### Change in volume per atom and distance to the site's neighbours of point defects in crystals that contain aluminium

The table lists 9 point defects in crystals that contain aluminium with their change in volume per atom and distance to the site's neighbours. Every value comes from my PBEsol calculations in the unnamed plane-wave code.

| crystal | crystal structure | defect | change in volume (%) | mean distance to neighbours (Å) |
|---|---|---|---|---|
| Al2SbP | P-4m2 | Ge-doped, cell of 32 atoms | -1.4 | 2.440 |
| AlPt | P2_13 | Fe-doped, cell of 32 atoms | -0.7 | 2.569 |
| AlCu3 | P2_1/m | 12.5% Zn | -0.4 | 2.602 |
| AlPO4 | I-4 | 20% Si, −1.5% biaxial strain in the (001) plane | -0.3 | 1.637 |
| Ti2AlPt2P | R3m | Ir-doped, cell of 24 atoms | -0.3 | 2.516 |
| GaAl3As4 | C2/m | 6.25% Se, −1.2% biaxial strain in the (11-20) plane | 0.1 | 2.712 |
| Al4Sb3As | R3m | Sn-doped, +3% biaxial strain in the (0001) plane, cell of 32 atoms | 0.5 | 2.668 |
| AlRh | CsCl type | 12.5% Pt | 1.2 | 2.603 |
| AlGa3Sb4 | Cm | Sn-doped, cell of 32 atoms | 1.9 | 2.838 |

As far as I can see, distance to the site's neighbours and change in volume per atom tend to rise together here. Fe-doped AlPt and AlPO4 with 20% Si don't fit the trend. Although Fe-doped AlPt has the larger distance to the site's neighbours (2.569 Å versus 1.637 Å), its change in volume per atom is smaller: -0.7 % against -0.3 %. If I take only the 3 crystals that contain phosphorus, the change in volume per atom averages -0.7 %. The others average 0.4 %.